**Calculated band gap and ionisation energy of films with (100) faces**

For 13 films with (100) faces, the band gap and ionisation energy were calculated in GPAW with PBE. The results are tabulated here. The crystal structures were relaxed beforehand with LDA.

```
crystal,crystal structure,film,band gap (eV),ionisation energy (eV)
In4Se3(100),Pnnm,12.1 Å,0.20,4.2
ZrTiO4(100),I-4m2,3.9 Å,3.72,7.1
Ga2O3(100),C2/m,11.8 Å,2.47,6.9
HfSnO4(100),Cmmm,10.1 Å,1.16,7.3
CO2(100),P4_12_12,4.0 Å,4.61,7.4
AlGaO3(100),C2/m,17.3 Å,3.43,6.7
GaIn3Te4(100),I-42m,4.1 Å,0.39,4.5
Bi2TeO2(100),I4/mmm,7.9 Å,0.60,4.1
TiSnO4(100),I-4m2,5.7 Å,2.10,6.3
ScIn3Te2Se2(100),–,"8 Å, Se at the surface",0.86,5.4
ScIn3Te4(100),–,"8 Å, Te at the surface",0.64,4.9
GaTlSe2(100),I4/mcm,11.7 Å,0.57,5.4
ScIn3Te2S2(100),–,"8 Å, S at the surface",0.91,5.6
```

Range of the band gap: from 0.20 eV for In4Se3(100) to 4.61 eV for CO2(100). Where the band gap is larger, the ionisation energy is usually higher too. AlGaO3(100) has a larger band gap than HfSnO4(100) (3.43 eV against 1.16 eV). Its ionisation energy is nevertheless lower: 6.7 eV against 7.3 eV. The mean band gap is 2.58 eV among the 7 crystals that contain oxygen and 0.59 eV among the others.